In this table you will find 6 crystals that contain selenium. I computed their formation energy, maximum zone-centre phonon frequency without LO shift and mean nearest-neighbour distance with PBE+D3(BJ), running GPAW. One column differs from the others: the mean atomic mass is given by the formula, not by the calculations.

| crystal | formation energy (eV/atom) | max. phonon at Γ, no LO shift (cm⁻¹) | mean atomic mass (u) | mean nearest-neighbour distance (Å) |
|---|---|---|---|---|
| ZrSe2 (CdI2 type) | -1.35 | 248.65 | 83 | 2.6815 |
| NbSe2 (P6_3/mmc) | -0.87 | 302.45 | 84 | 2.5897 |
| TiSnSe2S2 (P2/m) | -0.80 | 330.61 | 65 | 2.5265 |
| InSe (P-6m2) | -0.49 | 222.27 | 97 | 2.6553 |
| InSe (C2/m) | -0.49 | 210.21 | 97 | 2.6831 |
| ReSeS (P-6m2) | -0.25 | 342.85 | 99 | 2.4659 |

At one end of the range in mean nearest-neighbour distance stands InSe (C2/m) with 2.6831 Å, at the other ReSeS with 2.4659 Å. Where the mean nearest-neighbour distance is larger, the maximum zone-centre phonon frequency without LO shift is mostly lower. I would point to ZrSe2 and InSe (P-6m2) as a case that goes against this. Although ZrSe2 has the larger mean nearest-neighbour distance (2.6815 Å, compared with 2.6553 Å), its maximum zone-centre phonon frequency without LO shift (248.65 cm⁻¹) is higher than that of InSe (P-6m2) (222.27 cm⁻¹).